We calculate the formation energy, maximum zone-centre phonon frequency without LO shift, band gap and volume per atom of 7 crystals that contain hydrogen with vdW-DF-cx, using SIESTA 5.4.2, and collect the values in the table below.

| crystal | formation energy (eV/atom) | max. phonon at Γ, no LO shift (cm⁻¹) | band gap (eV) | volume per atom (Å³) |
|---|---|---|---|---|
| KAl2TlH8 (Cmmm) | −0.121 | 1786.42 | 1.704 | 11.809 |
| Sc2H3Br3 (R32) | −1.350 | 1483.71 | 1.837 | 15.963 |
| CdSnPbH2 (P3m1) | 0.244 | 1311.17 | 0.000 | 18.855 |
| AlSiPbH (P3m1) | 0.201 | 1301.88 | 0.000 | 18.626 |
| Ca2PH (P3m1) | −0.906 | 892.42 | 1.562 | 24.083 |
| Sr2PH (P3m1) | −0.914 | 805.61 | 1.672 | 28.882 |
| Pb2PH (P3m1) | 0.239 | 466.01 | 0.000 | 23.576 |

- Where the volume per atom is larger, the maximum zone-centre phonon frequency without LO shift is mostly lower.
- The tendency does not hold between CdSnPbH2 and AlSiPbH: the volume per atom is 18.855 Å³ for CdSnPbH2 and 18.626 Å³ for AlSiPbH, but the maximum zone-centre phonon frequency without LO shift is 1311.17 cm⁻¹ for CdSnPbH2 and 1301.88 cm⁻¹ for AlSiPbH, so CdSnPbH2 has the higher maximum zone-centre phonon frequency without LO shift.
- KAl2TlH8 has the highest maximum zone-centre phonon frequency without LO shift in the table, at 1786.42 cm⁻¹, and Pb2PH the lowest, at 466.01 cm⁻¹.
- Among the 3 crystals that contain phosphorus, the mean maximum zone-centre phonon frequency without LO shift is 721.35 cm⁻¹, against 1470.80 cm⁻¹ for all other entries.